We calculated the band gaps of 8 crystals of the CdI2 type with HSEsol, using the unnamed code, and collect the results in the table below. All calculations were performed on structures that had previously been relaxed with r2SCAN+D3(BJ). Unlike the other columns, the mean atomic mass does not result from the calculations and is obtained from the formula alone.

| crystal | band gap (eV) | mean atomic mass (u) |
|---|---|---|
| HfTe2 | 0.00 | 144.56 |
| PdSe2 | 0.00 | 88.12 |
| NiSe2 | 0.00 | 72.21 |
| PdTe2 | 0.00 | 120.54 |
| ZrSe2 | 0.88 | 83.06 |
| HfSe2 | 1.09 | 112.14 |
| ZrS2 | 1.58 | 51.78 |
| NiO2 | 2.52 | 30.23 |

A larger band gap is, for most of the crystals, accompanied by a lower mean atomic mass. Comparing HfSe2 and NiSe2 shows a deviation from this behaviour, since HfSe2 combines a larger band gap (1.09 eV against 0.00 eV) with a mean atomic mass that is higher (112.14 u against 72.21 u).